Crystals of space group Fd-3m: band gaps

Calculated values of band gaps are tabulated for 8 crystals of space group Fd-3m. The method is HSEsol and the program VASP. The crystal structures had previously been relaxed with r2SCAN. Unlike the other columns, the mean atomic mass comes directly from the formula.

| crystal | band gap (eV) | mean atomic mass (u) |
|---|---|---|
| SiS2 | 0.00 | 31 |
| La2AsN | 0.00 | 92 |
| TiS2 | 0.16 | 37 |
| SnO2 | 3.44 | 50 |
| TiO2 | 4.85 | 27 |
| GeO2 | 4.93 | 35 |
| Sc2Si2O7 | 5.60 | 23 |
| SiO2 | 7.24 | 20 |

The band gap decreases steadily down the group in SiO2 7.24 eV, GeO2 4.93 eV, SnO2 3.44 eV. Crystals with a higher mean atomic mass mostly have a smaller band gap.

SnO2 and SiS2 go against this: SnO2 has the higher mean atomic mass (50 u against 31 u), yet its band gap is larger (3.44 eV against 0.00 eV). Crystals that contain oxygen (5 of them) have an average band gap of 5.21 eV, and the others one of 0.05 eV.